# Films that contain phosphorus and their ionisation energy, electron affinity and band gap

The numbers below are calculated, not measured. They give ionisation energy, electron affinity and band gap for 10 films that contain phosphorus, from PBE runs in CP2K 2026.2. Before these runs, the structures were relaxed with a different method, r2SCAN.

| crystal | crystal structure | film | ionisation energy (eV) | electron affinity (eV) | band gap (eV) |
|---|---|---|---|---|---|
| GaIn4P5(11-20) | R3m | 4.1 Å | 5.50 | 3.6 | 1.90 |
| Al2BAsP2(100) | Imm2 | 5.5 Å | 5.34 | 5.1 | 0.24 |
| LuPO4(110) | I4_1/amd | 7.2 Å | 7.43 | 2.9 | 4.52 |
| Al7As5P2(110) | – | 14 Å, P at the surface | 5.43 | 4.6 | 0.87 |
| AlP(10-10) | wurtzite | 6.7 Å | 6.02 | 4.0 | 1.98 |
| Sr3P4(010) | Fdd2 | 4.3 Å | 3.23 | 1.9 | 1.36 |
| Ag3PS4(100) | Pmn2_1 | 11.3 Å | 5.66 | 3.9 | 1.78 |
| In2AsP(11-20) | R3m | 8.5 Å | 5.12 | 4.0 | 1.09 |
| Al3AsPN(11-20) | P3m1 | 5.5 Å | 5.31 | 4.6 | 0.67 |
| OsP2(010) | Pnnm | 11.8 Å | 5.35 | 4.8 | 0.53 |

Electron affinity and band gap tend to go opposite ways. Where the electron affinity is larger, the band gap is usually smaller. It doesn't hold for every pair. AlP(10-10) has an electron affinity of 4.0 eV and Sr3P4(010) one of 1.9 eV. Still, the band gap of AlP(10-10) (1.98 eV) is larger than that of Sr3P4(010) (1.36 eV). Group the crystals by whether they contain aluminium. The 4 that do have a mean electron affinity of 4.6 eV. The others come to 3.5 eV.